In this table, 11 films with (11-20) faces that contain tin appear with their minimum direct gap and electron affinity. None of the numbers were measured. All were calculated with r2SCAN in the unnamed code.

| crystal | crystal structure | film | minimum direct gap (eV) | electron affinity (eV) |
|---|---|---|---|---|
| GeSn5C4(11-20) | R3m | 7.5 Å | 0.61 | 4.164 |
| Si3Ge2SnC2(11-20) | P3m1 | 3.6 Å | 1.18 | 3.970 |
| GeSn(11-20) | P3m1 | 8.6 Å, H-capped | 0.76 | 3.825 |
| Si2GeSn(11-20) | R3m | 10.3 Å, H-capped | 1.28 | 3.368 |
| SiSn2C(11-20) | R3m | 3.8 Å | 0.69 | 4.068 |
| Li2SnN2(11-20) | P-3m1 | 9.8 Å | 1.19 | 3.399 |
| SnPbTeS(11-20) | R3m | 6.6 Å | 0.77 | 3.948 |
| SnPbSe2(11-20) | R-3m | 8.7 Å | 1.22 | 3.514 |
| NaSnP(11-20) | P6_3mc | 7.9 Å | 1.20 | 2.607 |
| Ge2Sn(11-20) | P3m1 | 8.5 Å, H-capped | 1.14 | 3.592 |
| SnPb3O6(11-20) | R-3 | 11.9 Å | 1.16 | 4.289 |

Sorting by minimum direct gap brings out a trend: the electron affinity is mostly smaller where the minimum direct gap is larger, even if not in every case. For SnPb3O6(11-20) and GeSn(11-20) the tendency is reversed: minimum direct gap 1.16 eV against 0.76 eV, electron affinity 4.289 eV against 3.825 eV, so SnPb3O6(11-20) has the larger minimum direct gap but the larger electron affinity. In the comparison of Si3Ge2SnC2(11-20) with Ge2Sn(11-20), the tendency breaks down as well. The minimum direct gap is larger for Si3Ge2SnC2(11-20) (1.18 eV) than for Ge2Sn(11-20) (1.14 eV), but the electron affinity of Si3Ge2SnC2(11-20), 3.970 eV, is larger than the 3.592 eV found for Ge2Sn(11-20).